## Table of change in volume per atom and distance to the site's neighbours for point defects in crystals that contain tellurium

This page collects change in volume per atom and distance to the site's neighbours for 20 point defects in crystals that contain tellurium. All values come from LDA calculations in CP2K.

```
crystal	crystal structure	defect	change in volume (%)	mean distance to neighbours (Å)
Zn3CdTe4	Pm	16.7% Al	1.66	2.680
VMo3Te6S2	Pmm2	16.7% Bi	0.60	2.860
Ge2BiSbTe5	Cm	Pb-doped, cell of 36 atoms	0.07	3.118
As2Te3	R-3m	Br-doped, cell of 35 atoms	-0.16	3.048
GaIn2Te3	P-3m1	Si-doped, cell of 24 atoms	-0.28	2.892
CdHg2Te3	Imm2	Ga-doped, cell of 30 atoms	-0.44	2.673
In2Te5	Cmc2_1	25% Sn	-0.63	2.972
Zn3HgTe4	Amm2	12.5% Sb	-0.65	2.612
Sb2Te3	R-3m	Se-doped, cell of 35 atoms	-0.73	2.808
Bi2Te2S	R-3m	14.3% Si	-0.90	2.913
Mo4Te7Se	P3m1	4.76% Sb	-1.18	2.703
Cd3TeSe2	P3m1	12.5% P	-1.39	2.472
SnSb2Te4	R-3m	25% Ga	-1.97	3.005
Bi2Sb2Te5Se	P-1	Mg-doped, cell of 30 atoms	-2.21	2.942
MoTeSe	Pmn2_1	12.5% As	-2.29	2.525
BiTe	P-3m1	16.7% Se	-2.66	2.913
GeBi2Te4	R-3m	25% Hg	-2.95	3.045
GeBi3SbTe7	P3m1	14.3% As	-5.13	2.836
Sb4Te5Se	R3m	20% As	-5.94	2.763
Sb2Te2Se	R-3m	25% P, +2% biaxial strain in the (0001) plane	-6.62	2.756
```

Across the table, change in volume per atom and distance to the site's neighbours vary without a clear pattern between them. At the top of the range for distance to the site's neighbours stands Pb-doped Ge2BiSbTe5 with 3.118 Å. At the bottom stands Cd3TeSe2 with 12.5% P with 2.472 Å. A mean distance to the site's neighbours of 2.608 Å holds for the 3 crystals that contain cadmium, against 2.865 Å for the remaining ones.